For 10 point defects in crystals that contain indium, the change in volume per atom and distance to the site's neighbours were calculated with LDA using CP2K, and the results are gathered in the following table.

| crystal | crystal structure | defect | change in volume (%) | mean distance to neighbours (Å) |
|---|---|---|---|---|
| In3Ag7 | P3m1 | 11.1% Sn | 0.40 | 2.97 |
| In5As4P | I-4 | 8.33% Te | 2.47 | 2.86 |
| AlInSbAs | P3m1 | 25% Te | 3.91 | 2.85 |
| In2AsP | P3m1 | Se-doped, cell of 36 atoms | 1.34 | 2.72 |
| In3AsP2 | P3m1 | Se-doped, cell of 24 atoms | 2.27 | 2.72 |
| Ga3In2SbAs4 | R3m | 25% Cd | −0.56 | 2.60 |
| AgInTe2 | P-4m2 | Si-doped, cell of 32 atoms | −1.07 | 2.59 |
| GaIn3Se4 | P3m1 | 16.7% Ge | −1.13 | 2.48 |
| GaInAs2 | R3m | Si-doped, cell of 28 atoms | −0.42 | 2.47 |
| In3As2P | Imm2 | 16.7% Ge | −1.72 | 2.45 |

The largest distance to the site's neighbours in the table is found for In3Ag7 with 11.1% Sn, namely 2.97 Å, and the smallest for In3As2P with 16.7% Ge, namely 2.45 Å. There is a general tendency for the distance to the site's neighbours to increase along with the change in volume per atom: a larger change in volume per atom usually goes together with a larger distance to the site's neighbours. AlInSbAs with 25% Te runs against this tendency: its change in volume per atom of 3.91 % is larger than that of In3Ag7 with 11.1% Sn (0.40 %), yet its distance to the site's neighbours, 2.85 Å, is smaller than the 2.97 Å found for In3Ag7 with 11.1% Sn. For the 3 crystals that contain gallium, the distance to the site's neighbours averages 2.52 Å, whereas for the remaining crystals it averages 2.74 Å.